# On the volume per atom, density of states near the Fermi level and formation energy of crystals that contain titanium

For 10 crystals that contain titanium, the volume per atom, density of states near the Fermi level and formation energy were calculated in VASP with PBEsol, and the table collects the results. The mean atomic mass was derived from the formula rather than computed.

| crystal | volume per atom (Å³) | DOS within 0.2 eV of the Fermi level (states/eV per atom) | mean atomic mass (u) | formation energy (eV/atom) |
|---|---|---|---|---|
| TiTa2Ru3 (P-3m1) | 15.05 | 1.120 | 118.8 | -0.4338 |
| Ti3Fe5 (Im-3m) | 11.91 | 0.665 | 52.9 | -0.3246 |
| Ti3C2 (P-3m1) | 11.77 | 0.626 | 33.5 | -0.8065 |
| TiTaSi2 (Pmm2) | 14.84 | 0.553 | 71.2 | -0.4640 |
| Ti2NbAl5 (Pmm2) | 15.74 | 0.486 | 40.4 | -0.3935 |
| ScTiC2 (R-3m) | 11.06 | 0.431 | 29.2 | -0.5692 |
| Zr4TiN5 (R-3m) | 11.32 | 0.346 | 48.3 | -1.9392 |
| Ti2VC3 (Immm) | 9.48 | 0.331 | 30.5 | -0.7940 |
| TiGaFeCo (F-43m) | 11.76 | 0.192 | 58.1 | -0.5467 |
| TiSiGeC (P3m1) | 15.74 | 0.139 | 40.1 | -0.0104 |

- The lowest formation energy in the table belonged to Zr4TiN5 (-1.9392 eV/atom), the highest to TiSiGeC (-0.0104 eV/atom).
- Crystals with a higher formation energy mostly had a larger volume per atom as well.
- One exception was Ti3Fe5: its formation energy was higher than that of TiTa2Ru3 (-0.3246 eV/atom against -0.4338 eV/atom), yet its volume per atom was smaller (11.91 Å³ against 15.05 Å³).
- A further exception appeared when ScTiC2 was compared with Ti3C2. Despite the higher formation energy of ScTiC2 (-0.5692 eV/atom, against -0.8065 eV/atom for Ti3C2), the volume per atom of ScTiC2 came out smaller: 11.06 Å³ for ScTiC2 and 11.77 Å³ for Ti3C2.